Calculations with PBE in VASP give the work function and density of states at the Fermi level listed below for 8 films with (110) faces.

| crystal | crystal structure | film | work function (eV) | DOS at the Fermi level (states/eV per atom) |
|---|---|---|---|---|
| WSiGe(110) | – | 14 Å, Ge at the surface | 4.337 | 0.619 |
| NbC(110) | rock salt | 14.3 Å | 3.862 | 0.429 |
| W3Si3Ge2Sn(110) | – | 14 Å, Sn at the surface | 4.440 | 0.687 |
| TiW3Si3Ge2(110) | – | 14 Å, Ti at the surface | 4.492 | 0.708 |
| PtW3Si3Ge2(110) | – | 14 Å, Pt at the surface | 4.975 | 0.444 |
| LaB5C(110) | P4mm | 14.7 Å | 4.486 | 0.101 |
| Co(110) | fcc | 10.0 Å | 4.372 | 1.143 |
| MgTiTlAg(110) | F-43m | 12.0 Å | 4.111 | 0.804 |

- The density of states at the Fermi level is highest for Co(110), at 1.143 states/eV per atom, and lowest for LaB5C(110), at 0.101 states/eV per atom.
- No clear connection between the work function and the density of states at the Fermi level can be seen among these crystals.
- Although the work function of TiW3Si3Ge2(110) (4.492 eV) is close to that of LaB5C(110) (4.486 eV), their density of states at the Fermi level differs clearly: 0.708 states/eV per atom against 0.101 states/eV per atom.